### Titanium vacancies in crystals that contain oxygen compared by outward shift of the neighbours, defect formation energy and maximum shift of a host atom

This memo covers 6 titanium vacancies in crystals that contain oxygen. Their outward shift of the neighbours, defect formation energy and maximum shift of a host atom come from MACE-MPA-0 calculations run in MACE 0.3.16 and are given in the table that follows.

| crystal | crystal structure | defect | mean outward shift of neighbours (Å) | defect formation energy (eV) | max. shift of a host atom (Å) |
|---|---|---|---|---|---|
| ZrHfTi2O8 | Cmm2 | Ti vacancy (site 1 of 2), cell of 23 atoms | 0.3 | 14.36 | 0.855 |
| TiO2 | I4_1/amd | Ti vacancy, +2.4% biaxial strain in the (001) plane, cell of 23 atoms | 0.0 | 13.51 | 1.369 |
| BaSrTi2O6 | R3m | Ti vacancy (site 1 of 2), cell of 29 atoms | 0.2 | 13.52 | 0.295 |
| Mg2TiSiO6 | R3 | Ti vacancy, cell of 39 atoms | 0.2 | 14.35 | 0.398 |
| Sr2TiO4 | Immm | Ti vacancy, −0.75% biaxial strain in the (100) plane, cell of 34 atoms | 0.1 | 14.33 | 0.184 |
| Ti2SiGeO8 | Immm | Ti vacancy, cell of 35 atoms | 0.1 | 13.52 | 0.251 |

Sorting by outward shift of the neighbours and by defect formation energy gives broadly similar orders, since crystals with a larger outward shift of the neighbours tend to have a higher defect formation energy. A counterexample: the Ti vacancy in BaSrTi2O6 (outward shift of the neighbours 0.2 Å, defect formation energy 13.52 eV) and the Ti vacancy in Sr2TiO4 (outward shift of the neighbours 0.1 Å, defect formation energy 14.33 eV). The outward shift of the neighbours of the Ti vacancy in BaSrTi2O6 is larger, yet its defect formation energy is lower. Of the crystals listed, the Ti vacancy in ZrHfTi2O8 has the largest outward shift of the neighbours (0.3 Å) and the Ti vacancy in TiO2 has the smallest outward shift of the neighbours (0.0 Å). All defects here are neutral. Their energies refer to atoms exchanged with the pure elements.